## Comparing minimum direct gaps across crystals that contain zirconium

The table gives calculated minimum direct gaps for 12 crystals that contain zirconium. The calculations were done in SIESTA 5.4.2 at the LDA level. We did not relax the structures in this step. They had already been relaxed with PBEsol. The mean atomic mass in the table is not a calculated result, since it follows directly from the formula.

| crystal | structure | mean atomic mass (u) | minimum direct gap (eV) |
|---|---|---|---|
| ZrPtSi | half-Heusler | 105 | 1.84 |
| PbZrO3 | P4mm | 69 | 2.56 |
| Zr2Hf3O10 | R-3m | 59 | 3.57 |
| SrZr2PbO6 | Pmm2 | 57 | 3.33 |
| Zr3HfO8 | Amm2 | 48 | 4.11 |
| Sr2ZrSnO6 | Amm2 | 48 | 2.75 |
| Sr2ZrSnO6 | P4mm | 48 | 2.77 |
| ZrTiSn2O6 | Pmm2 | 47 | 1.49 |
| Sr2ZrTiO6 | Amm2 | 41 | 3.07 |
| Zr3Ti2O10 | C2/m | 35 | 2.47 |
| ZrTiO4 | Cmmm | 34 | 2.17 |
| SrZrAl2O6 | Imm2 | 33 | 3.42 |

Zr3HfO8 comes out with the largest minimum direct gap in the table, 4.11 eV, while ZrTiSn2O6 has the smallest, 1.49 eV. Comparing the minimum direct gap with the mean atomic mass does not show a clear pattern for these crystals. For the 4 crystals in the table that contain titanium, the mean minimum direct gap comes to 2.30 eV. For all the others it is 3.04 eV. It is worth remembering that some of these crystals exist only on paper, and calculations of this kind do not show which ones can be made.